Table of effective hole mass and volume per atom for crystals of space group P3m1

For 12 crystals of space group P3m1 I ran PBEsol calculations in GPAW 26.7.0. The table shows the resulting effective hole mass and volume per atom. I didn't compute the mean atomic mass. It is simply worked out from the formula.

| crystal | mean atomic mass (u) | hole mass (mₑ) | volume per atom (Å³) |
|---|---|---|---|
| Al2BN3 | 17.80 | 0.83 | 9.0 |
| B3Sb2As | 58.48 | 0.22 | 16.3 |
| Zn2BeSeS2 | 47.14 | 0.35 | 18.5 |
| Mg2Zn2SeS3 | 44.32 | 0.60 | 21.7 |
| Zn3Cd3Se2S4 | 68.30 | 0.32 | 22.9 |
| Al4In2As3P3 | 54.60 | 0.24 | 23.2 |
| Al4Sb2AsP | 57.17 | 0.26 | 25.2 |
| Cd4SeS3 | 78.10 | 0.29 | 25.4 |
| Cd8Se3S5 | 81.03 | 0.29 | 25.8 |
| MgCdSe2 | 73.66 | 0.33 | 27.1 |
| BaBeSe2 | 76.07 | 0.71 | 28.6 |
| MgPb5Te3Se3 | 140.00 | 0.52 | 37.9 |

The volume per atom ranges from 9.0 Å³ for Al2BN3 up to 37.9 Å³ for MgPb5Te3Se3. Crystals with a larger volume per atom mostly have a higher mean atomic mass as well, though not in every case. It doesn't hold for every pair. For Mg2Zn2SeS3 I get a volume per atom of 21.7 Å³ and a mean atomic mass of 44.32 u, for B3Sb2As a volume per atom of 16.3 Å³ and a mean atomic mass of 58.48 u, so Mg2Zn2SeS3 has the larger volume per atom but its mean atomic mass is lower.